**Volume per atom, elastic constant C11 and density of crystals that contain nitrogen**

This table brings together 10 crystals that contain nitrogen and reports their volume per atom, elastic constant C11 and density, which we compute with GFN1-xTB in tblite 0.8.0.

| crystal | structure | volume per atom (Å³) | C11 (GPa) | density (g/cm³) |
|---|---|---|---|---|
| YGa6InN8 | P-42m | 13.0 | 134.0 | 5.877 |
| Al4AsP2N | R3m | 19.3 | 122.2 | 2.788 |
| Si5PbN8 | I-4 | 11.3 | 260.8 | 4.804 |
| HfTi4N5 | R-3m | 9.4 | 375.4 | 7.798 |
| Al4As2PN | I-4 | 18.6 | 108.7 | 3.374 |
| Si5GeN8 | R-3m | 9.2 | 478.1 | 4.190 |
| B2PN | I-42d | 8.7 | 462.4 | 3.186 |
| HfTi3CN3 | P4mm | 9.7 | 419.3 | 8.047 |
| GaB4N5 | R3m | 7.0 | 616.6 | 4.355 |
| ZrSi5N8 | F-43m | 9.6 | 330.4 | 4.230 |

As a rule, the crystals with the larger volume per atom show the lower elastic constant C11. Al4AsP2N and Al4As2PN run against this trend: Al4AsP2N has the larger volume per atom (19.3 Å³ against 18.6 Å³), yet its elastic constant C11 is higher, 122.2 GPa against 108.7 GPa. Of all entries, GaB4N5 shows the highest elastic constant C11 (616.6 GPa), while Al4As2PN shows the lowest (108.7 GPa).